### Electron affinity, ionisation energy and minimum direct gap of films with (100) faces: calculated values

Calculations with AM05 in SIESTA gave the electron affinity, ionisation energy and minimum direct gap for 8 films with (100) faces, which are tabulated below. The crystal structures had been relaxed with r2SCAN before these calculations.

| crystal | crystal structure | film | electron affinity (eV) | ionisation energy (eV) | minimum direct gap (eV) |
|---|---|---|---|---|---|
| YAl2N3(100) | P2_1/m | 11.1 Å | 2.21 | 2.36 | 0.243 |
| BaZn2P2(100) | I4/mmm | 7.9 Å | 3.29 | 3.62 | 0.335 |
| Sc3InN4(100) | I4/mmm | 11.3 Å | 2.53 | 3.70 | 1.163 |
| In2CuAsSe2(100) | I-4m2 | 8.4 Å | 4.31 | 4.60 | 0.336 |
| Si3Sn(100) | C2/m | 6.6 Å, H-capped | 3.45 | 4.63 | 1.229 |
| Al4GaSb5(100) | Imm2 | 8.7 Å | 3.84 | 4.64 | 0.819 |
| GaIn2Sb3(100) | Imm2 | 4.5 Å | 3.52 | 4.68 | 1.467 |
| GeSnO4(100) | I-4m2 | 5.8 Å | 4.96 | 6.13 | 1.427 |

In general, a higher ionisation energy went together with a larger minimum direct gap, although not in every case. One deviation concerned In2CuAsSe2(100) and Sc3InN4(100). Although In2CuAsSe2(100) had the higher ionisation energy, with 4.60 eV against 3.70 eV, its minimum direct gap (0.336 eV) was smaller than that of Sc3InN4(100) (1.163 eV). Among these crystals, the minimum direct gap was largest for GaIn2Sb3(100), with 1.467 eV, and smallest for YAl2N3(100), with 0.243 eV.